This table gives calculated minimum direct gaps for 11 crystals that contain tungsten. The method is G0W0@PBE, and the calculations were done in VASP. Before these calculations, the structures had been relaxed with PBE. The mean atomic mass comes from the formula alone, not from the calculations.

```
crystal           minimum direct gap (eV)  mean atomic mass (u)
WTeO6 (R-3)                         3.396                 50.93
KSrLaWO6 (F-43m)                    3.800                 54.55
WO3 (P6/mmm)                        1.842                 57.96
WSiO4 (P-42_1m)                     0.516                 45.99
WN2 (Fd-3m)                         0.837                 70.62
WO3 (P4/nmm)                        1.090                 57.96
TiWBi2O8 (C2)                       3.061                 64.80
CsLiWO4 (F-43m)                     6.422                 55.38
WO3 (Cmcm)                          2.441                 57.96
CaWO4 (I4_1/a)                      5.988                 47.99
W2TeO9 (Cmmm)                       2.180                 53.27
```

- The minimum direct gap ranges from 0.516 eV for WSiO4 to 6.422 eV for CsLiWO4.
- The mean atomic mass and the minimum direct gap show no clear relation in this table.
- Compare KSrLaWO6 and CsLiWO4. Their mean atomic masses nearly match at 54.55 u and 55.38 u, while their minimum direct gaps are 3.800 eV and 6.422 eV.